For this exercise we take 12 crystals of four elements and tabulate their Debye temperature, Young's modulus, longitudinal speed of sound and volume per atom, values that were calculated with PET-OMat-S using UPET.

| crystal | structure | elastic Debye temperature (K) | Young's modulus (GPa) | longitudinal speed of sound (km/s) | volume per atom (Å³) |
|---|---|---|---|---|---|
| Li2ZrMoO6 | R3 | 548.42 | 153 | 6.4 | 11.00 |
| HfTaNbN3 | P3m1 | 391.69 | 228 | 5.7 | 11.18 |
| Na2WSnO6 | R-3 | 468.22 | 165 | 6.0 | 12.20 |
| TbCoAgB2 | I-4m2 | 408.64 | 192 | 5.3 | 12.88 |
| Al4Ni2IrRu | Pmm2 | 410.55 | 185 | 5.7 | 12.89 |
| ZrTiMo2O8 | C222 | 414.90 | 113 | 6.8 | 13.33 |
| Pd2PtIrSi4 | Pm | 365.58 | 189 | 5.2 | 15.00 |
| ZrHf2TaSi8 | C222 | 473.31 | 236 | 6.0 | 15.94 |
| SiGePbC | I2_12_12_1 | 289.56 | 96 | 4.2 | 19.70 |
| CdSnTeS | P4/mmm | 217.47 | 60 | 3.6 | 27.24 |
| AlIn3Ag4Te8 | C2 | 160.61 | 36 | 3.1 | 34.14 |
| Rb4MoSe3S | R3m | 135.18 | 16 | 2.4 | 37.45 |

- The volume per atom is largest for Rb4MoSe3S, at 37.45 Å³, and smallest for Li2ZrMoO6, at 11.00 Å³.
- Broadly speaking, the crystals with a higher longitudinal speed of sound are those with a smaller volume per atom, though the link is a tendency rather than a rule.
- A case that runs against it is ZrTiMo2O8, whose longitudinal speed of sound of 6.8 km/s exceeds the 5.7 km/s of HfTaNbN3, while its volume per atom of 13.33 Å³ is larger than the value for HfTaNbN3, 11.18 Å³.
- Among the crystals, 3 contain oxygen. Their mean volume per atom is 12.18 Å³, against 20.71 Å³ for the others.